# Crystals that contain copper compared by transverse speed of sound and volume per atom

The table lists the transverse speed of sound and volume per atom of 10 crystals that contain copper, calculated with vdW-DF-cx in SIESTA. Mean atomic mass comes from the formula, not from the calculations.

```
crystal             transverse speed of sound (km/s)  mean atomic mass (u)  volume per atom (Å³)
Al3CuP2Te2 (P-4m2)                             2.778                    58                24.176
ZnCuAgSnS4 (I-4)                               1.999                    60                21.549
Al3CuP2Se2 (P-4m2)                             3.075                    46                21.531
Ba2CuO2F (R-3m)                                1.605                    65                21.511
Cu2ZnSnS4 (I-42m)                              2.504                    55                19.925
LuTlCu2 (Heusler)                              1.926                   127                17.274
LiLuCu2 (Heusler)                              1.299                    77                16.210
CuIr (WC type)                                 2.379                   128                13.177
CuScO2 (R-3m)                                  3.155                    35                12.709
Zn2NiCu (Pmmm)                                 2.117                    63                11.976
```

CuScO2 has the highest transverse speed of sound in the table (3.155 km/s), and LiLuCu2 has the lowest (1.299 km/s). Mean atomic mass and transverse speed of sound mostly move in opposite directions here. One exception: CuIr has a higher mean atomic mass than Ba2CuO2F (128 u against 65 u), while its transverse speed of sound is higher (2.379 km/s against 1.605 km/s).

That a crystal appears here does not mean it can be made. Some exist only on paper, and these calculations do not decide the question.